This table holds volume per atom, shear modulus, elastic constant C11 and density of 9 crystals that contain iron, each computed with SevenNet-l3i5 using SevenNet.

| crystal | volume per atom (Å³) | shear modulus (GPa) | C11 (GPa) | density (g/cm³) |
|---|---|---|---|---|
| Sr3Fe2CoO6 (P4/mmm) | 14.3 | 46.6 | 175 | 5.14 |
| BaHfFe2O6 (R3) | 12.9 | 47.0 | 225 | 6.74 |
| Sr3ZnFe2O6 (P4/mmm) | 14.3 | 49.0 | 190 | 5.19 |
| ZrHfFe2Si2 (P-62m) | 14.7 | 50.5 | 238 | 8.22 |
| Cr6FeNi (Pm-3) | 11.5 | 68.2 | 347 | 7.71 |
| FeSi (P2_13) | 11.0 | 68.8 | 251 | 6.32 |
| FeNi3 (Cu3Au type) | 11.1 | 85.6 | 266 | 8.70 |
| MnFeCo3Ni3 (P-4m2) | 11.0 | 87.0 | 259 | 8.74 |
| FeNiW6 (Pm-3) | 15.1 | 87.4 | 436 | 16.69 |

In most cases a higher elastic constant C11 comes with a higher shear modulus. Cr6FeNi and MnFeCo3Ni3 run against this: Cr6FeNi has the higher elastic constant C11 (347 GPa against 259 GPa), yet its shear modulus is lower, 68.2 GPa against 87.0 GPa.

The elastic constant C11 spans 175 GPa (Sr3Fe2CoO6) to 436 GPa (FeNiW6). Of the entries, 4 contain nickel. Their elastic constant C11 averages 327 GPa, that of the others 216 GPa. Caveat: the calculations say nothing on whether all these crystals can be made, and some are paper crystals only.